## Computed substitution energy, change in volume per atom and maximum gap near the Fermi level of point defects in crystals that contain tantalum

For 6 point defects in crystals that contain tantalum, PBE calculations in Quantum ESPRESSO yield the substitution energy, change in volume per atom and maximum gap near the Fermi level shown in the table.

```
crystal,crystal structure,defect,substitution energy (eV),change in volume (%),max. gap near the Fermi level (eV)
Y2TaNbO8,C2,"La-doped, cell of 24 atoms",0.4,3.13,3.702
Ta2O5,Cmmm,"Cl-doped, cell of 28 atoms",3.5,2.99,2.410
Ta2Pb2O7,Fd-3m,"F-doped, cell of 44 atoms",-0.8,0.30,2.374
TaNbO5,Pm,"Mo-doped, cell of 28 atoms",3.0,-0.39,1.400
LuTaO4,P2/c,"Ir-doped, cell of 24 atoms",8.8,-0.53,2.120
TaNO,P2_1/c,"Mo-doped, cell of 24 atoms",3.3,-0.54,1.206
```

The change in volume per atom and the maximum gap near the Fermi level mostly increase together across the table. The trend fails for Mo-doped TaNbO5 against Ir-doped LuTaO4: Mo-doped TaNbO5 leads in change in volume per atom (-0.39 % against -0.53 %), but its maximum gap near the Fermi level is smaller (1.400 eV against 2.120 eV). La-doped Y2TaNbO8 has the largest change in volume per atom in the table, at 3.13 %, and Mo-doped TaNO the smallest, at -0.54 %. All defects are neutral, and their energies refer to atoms exchanged with the pure elements.